We calculated the effective hole mass, formation energy and lattice parameter a of 9 crystals of space group I-42m that contain oxygen with r2SCAN, using the unnamed plane-wave code, and collected the results in the table.

| crystal | hole mass (mₑ) | formation energy (eV/atom) | a (Å) |
|---|---|---|---|
| SrHfAl2O6 | 1.013 | −3.29 | 5.2008 |
| YTiAl2O6 | 2.150 | −3.26 | 5.1091 |
| BaCaHf2O6 | 1.271 | −3.60 | 5.7419 |
| LaLuIn2O6 | 0.807 | −2.59 | 5.7437 |
| YScAl2O6 | 1.108 | −3.50 | 5.1506 |
| Be3CoO4 | 6.287 | −2.41 | 4.0274 |
| LaLuAl2O6 | 1.114 | −3.56 | 5.2567 |
| SrAl2SnO6 | 1.271 | −2.68 | 5.2858 |
| Zr2GeSnO8 | 2.072 | −2.73 | 5.0074 |

Crystals with a larger effective hole mass mostly have a smaller lattice parameter a. An exception is BaCaHf2O6: its effective hole mass is larger than that of SrHfAl2O6 (1.271 mₑ against 1.013 mₑ), yet its lattice parameter a is larger (5.7419 Å against 5.2008 Å). The largest effective hole mass in the table belongs to Be3CoO4 (6.287 mₑ), the smallest to LaLuIn2O6 (0.807 mₑ). These calculations say nothing about whether each crystal can actually be made. Some exist only on paper.